### Table of minimum direct gap and ionisation energy for sheets that contain arsenic

We calculated the minimum direct gap and ionisation energy of 9 sheets that contain arsenic. The method was r2SCAN, and the program was VASP 6.6.1. We did not relax the structures again. They had been relaxed with PBEsol before.

<table>
<tr><th>crystal</th><th>minimum direct gap (eV)</th><th>ionisation energy (eV)</th></tr>
<tr><td>As4Se5S</td><td>1.20</td><td>5.4</td></tr>
<tr><td>As2O3</td><td>4.82</td><td>6.5</td></tr>
<tr><td>As4Te3S3</td><td>0.59</td><td>4.9</td></tr>
<tr><td>CdSnAs2S6</td><td>1.66</td><td>5.8</td></tr>
<tr><td>As2Se3</td><td>1.77</td><td>5.6</td></tr>
<tr><td>AsP</td><td>0.92</td><td>4.7</td></tr>
<tr><td>As2S3</td><td>2.34</td><td>5.9</td></tr>
<tr><td>Sb2As2Te5S</td><td>0.60</td><td>4.6</td></tr>
<tr><td>SbAsTe2Se</td><td>0.94</td><td>4.9</td></tr>
</table>

The ionisation energy ranges from 4.6 eV for Sb2As2Te5S to 6.5 eV for As2O3. Crystals with a larger minimum direct gap mostly have a higher ionisation energy as well. There are exceptions. As4Te3S3 and AsP are a counterexample. With 0.92 eV against 0.59 eV, AsP has the larger minimum direct gap. But its ionisation energy is lower: 4.7 eV, against 4.9 eV for As4Te3S3. The ionisation energy averages 4.8 eV over the 3 crystals that contain tellurium. Over the other crystals it averages 5.7 eV.